### Calculated density and volume per atom for crystals of two elements

The density and volume per atom in this table come from BLYP calculations in VASP and cover 6 crystals of two elements. I took the mean atomic mass straight from the formula, not from the calculations. Volumes from BLYP usually sit slightly above measured values, so the densities sit slightly below.

| crystal | mean atomic mass (u) | density (g/cm³) | volume per atom (Å³) |
|---|---|---|---|
| SiO2 (I4/mmm) | 20 | 1.8 | 18.03 |
| SiC (P6_3mc) | 20 | 3.1 | 10.75 |
| TiSi2 (P6/mmm) | 35 | 3.8 | 15.04 |
| ZrO2 (P4_2/nmc) | 41 | 5.7 | 11.99 |
| Al2Au (antifluorite) | 84 | 7.2 | 19.37 |
| Zr3Ge (Fm-3m) | 87 | 6.7 | 21.39 |

Of all entries, Zr3Ge has the largest volume per atom, at 21.39 Å³, and SiC has the smallest, at 10.75 Å³. Where the mean atomic mass is higher, the volume per atom is usually larger too. One exception is ZrO2: its mean atomic mass is higher than that of SiO2 (41 u against 20 u), yet its volume per atom is smaller (11.99 Å³ against 18.03 Å³).